### Mean nearest-neighbour distance and density for a set of crystals that contain zirconium

For 8 crystals that contain zirconium, we calculated the mean nearest-neighbour distance and density with MACE-MPA-0, using MACE 0.3.16, and collect the results in the following table. Unlike the other columns, the mean atomic mass does not come from the calculations but simply from the formula.

| crystal | structure | mean nearest-neighbour distance (Å) | mean atomic mass (u) | density (g/cm³) |
|---|---|---|---|---|
| ZrSiGe2O8 | C2 | 1.73 | 32.71 | 3.0 |
| ZrTiO4 | P2_12_12 | 1.97 | 33.85 | 4.8 |
| ZrHf2NbO8 | P-4m2 | 2.06 | 55.76 | 8.2 |
| ZrTi4N5 | R-3m | 2.14 | 35.27 | 5.8 |
| ZrTiCN | R3m | 2.21 | 41.28 | 6.1 |
| ZrHfNbN3 | P3m1 | 2.24 | 67.44 | 9.6 |
| BaSrZrPbO6 | F-43m | 2.29 | 61.94 | 6.6 |
| ZrSe | rock salt | 2.74 | 85.10 | 6.9 |

The highest density in the table belongs to ZrHfNbN3, with 9.6 g/cm³, and the lowest density to ZrSiGe2O8, with 3.0 g/cm³. Looking down the table, one sees that the mean atomic mass mostly follows the density: crystals with a higher density usually have a higher mean atomic mass. The trend does not hold for ZrHf2NbO8 and BaSrZrPbO6. Although ZrHf2NbO8 has the higher density of the two (8.2 g/cm³ against 6.6 g/cm³), its mean atomic mass is lower than that of BaSrZrPbO6 (55.76 u against 61.94 u). The volume per atom is 15.553 Å³ for BaSrZrPbO6 and 11.290 Å³ for ZrHf2NbO8. Since density is mean atomic mass over volume per atom, this larger volume makes BaSrZrPbO6 the less dense crystal even though its atoms are heavier on average.